### Calculated band gaps of crystals that contain oxygen

Calculations with PBEsol+U in ABINIT gave the band gaps of 10 crystals that contain oxygen, which the table reports. The structures used here come from a prior relaxation with PBEsol. The mean atomic mass requires no calculation. It is fixed by the formula.

```json
[
  {"crystal": "VO2 (P4_2/mnm)", "mean atomic mass (u)": 28, "band gap (eV)": 0.0},
  {"crystal": "ZrTi3O8 (P-4m2)", "mean atomic mass (u)": 30, "band gap (eV)": 2.8},
  {"crystal": "VO (rock salt)", "mean atomic mass (u)": 33, "band gap (eV)": 0.6},
  {"crystal": "TiNbO4 (Cmmm)", "mean atomic mass (u)": 34, "band gap (eV)": 0.0},
  {"crystal": "BaMoP2O8 (C2/m)", "mean atomic mass (u)": 35, "band gap (eV)": 0.0},
  {"crystal": "BaSrTi2O6 (I4mm)", "mean atomic mass (u)": 42, "band gap (eV)": 2.2},
  {"crystal": "SrEuTi2O6 (Fm-3m)", "mean atomic mass (u)": 43, "band gap (eV)": 0.2},
  {"crystal": "Ba2ZrTiO6 (P4/mmm)", "mean atomic mass (u)": 51, "band gap (eV)": 2.2},
  {"crystal": "WO3 (ReO3 type)", "mean atomic mass (u)": 58, "band gap (eV)": 1.1},
  {"crystal": "WO2 (P4_2/mnm)", "mean atomic mass (u)": 72, "band gap (eV)": 0.0}
]
```

The table shows no clear relation between the band gap and the mean atomic mass. Averaged over the 5 crystals that contain titanium, the band gap is 1.5 eV. For the remaining crystals it is 0.3 eV.